The table below covers 9 crystals that contain magnesium. The density and volume per atom in it were calculated with revPBE, using VASP. The mean atomic mass is set by the formula alone, and the calculations don't enter into it.

| crystal | structure | density (g/cm³) | mean atomic mass (u) | volume per atom (Å³) |
|---|---|---|---|---|
| Mg3Sb2 | P-3m1 | 3.9 | 63 | 27.2 |
| SrMg2 | P6_3/mmc | 2.2 | 45 | 34.7 |
| MgTe | wurtzite | 3.6 | 76 | 35.3 |
| MgO2 | Pa-3 | 3.1 | 19 | 10.0 |
| MgS | zinc blende | 2.0 | 28 | 23.6 |
| CsMg3 | Pmm2 | 2.1 | 51 | 39.8 |
| MgS | wurtzite | 2.0 | 28 | 23.6 |
| MgO | rock salt | 3.4 | 20 | 9.8 |
| MgS | rock salt | 2.6 | 28 | 18.2 |

A crystal with a larger volume per atom here usually also has a higher mean atomic mass, though it isn't a strict rule. If you compare SrMg2 with Mg3Sb2, it goes against the trend. SrMg2 has the larger volume per atom (34.7 Å³ against 27.2 Å³), and still its mean atomic mass (45 u) is lower than that of Mg3Sb2 (63 u).

Compare SrMg2 and MgTe. Their volume per atom is nearly the same, 34.7 Å³ and 35.3 Å³, but their mean atomic mass differs clearly, 45 u against 76 u. The volume per atom spans from 9.8 Å³ for MgO up to 39.8 Å³ for CsMg3.